This table holds calculated change in volume per atom, distance to the site's neighbours and density of states near the Fermi level for 12 point defects in crystals that contain tin. I ran the calculations in VASP 6.6.1 at the PBEsol level.

```
crystal	crystal structure	defect	change in volume (%)	mean distance to neighbours (Å)	DOS within 0.4 eV of the Fermi level (states/eV per atom)
Si7Sn3	I-4m2	16.7% Al	-1.84	2.631	0.144
Si5Ge2SnC4	P3m1	Bi-doped, cell of 36 atoms	3.83	2.489	0.154
SiGeSn	P-3m1	P-doped, cell of 24 atoms	-0.17	2.465	0.155
SiSn	P3m1	16.7% Mg	2.81	2.842	0.234
Cu3Sn	P6_3/mmc	Sb-doped, cell of 24 atoms	0.52	2.747	0.256
SnP	rock salt	Zn-doped, cell of 32 atoms	-1.78	2.665	0.301
In3Ni2Au2Sn3	P3m1	16.7% Ga	-1.19	2.849	0.357
AuSn4	Ccce	16.7% Pt	-0.70	2.797	0.373
InAu5Sn6	C2/m	16.7% Pb	1.58	2.942	0.400
NiAg2Sn	P4/nmm	25% Cd	2.88	2.915	0.407
Fe3Sn	P6_3/mmc	16.7% Pb	1.32	2.737	0.737
Nb3Sn	Pm-3n	Cr-doped, cell of 32 atoms	-0.95	3.024	1.133
```

The distance to the site's neighbours tends to grow with the density of states near the Fermi level, with some exceptions. The tendency does not hold for Fe3Sn with 16.7% Pb and In3Ni2Au2Sn3 with 16.7% Ga. The density of states near the Fermi level of Fe3Sn with 16.7% Pb is higher (0.737 states/eV per atom against 0.357 states/eV per atom), but its distance to the site's neighbours (2.737 Å) is smaller than that of In3Ni2Au2Sn3 with 16.7% Ga (2.849 Å). A mean density of states near the Fermi level of 0.172 states/eV per atom is found for the 4 crystals that contain silicon, against 0.495 states/eV per atom for the remaining ones.